The table lists 9 crystals of the CsCl type. For each, it gives the lattice parameter a and formation energy. The values were calculated with PET-OMAD-S in UPET.

| crystal | a (Å) | formation energy (eV/atom) |
|---|---|---|
| ZrOs | 3.2479 | -0.52 |
| TiSe | 3.1616 | -0.94 |
| HfOs | 3.2241 | -0.65 |
| InPd | 3.2478 | -0.53 |
| LiCl | 3.2297 | -1.60 |
| BePd | 2.7983 | -0.63 |
| NbAg | 3.2655 | 0.53 |
| TiOs | 3.0607 | -0.68 |
| InAg | 3.4248 | 0.04 |

A higher formation energy generally went with a larger lattice parameter a. This was a tendency, not a strict rule. Compare BePd with LiCl. The formation energy of BePd was -0.63 eV/atom, that of LiCl was -1.60 eV/atom. The lattice parameter a came to 2.7983 Å and 3.2297 Å. So the lattice parameter a of BePd was smaller, against the tendency. Down one group, the formation energy showed no steady trend: TiOs -0.68 eV/atom, ZrOs -0.52 eV/atom, HfOs -0.65 eV/atom.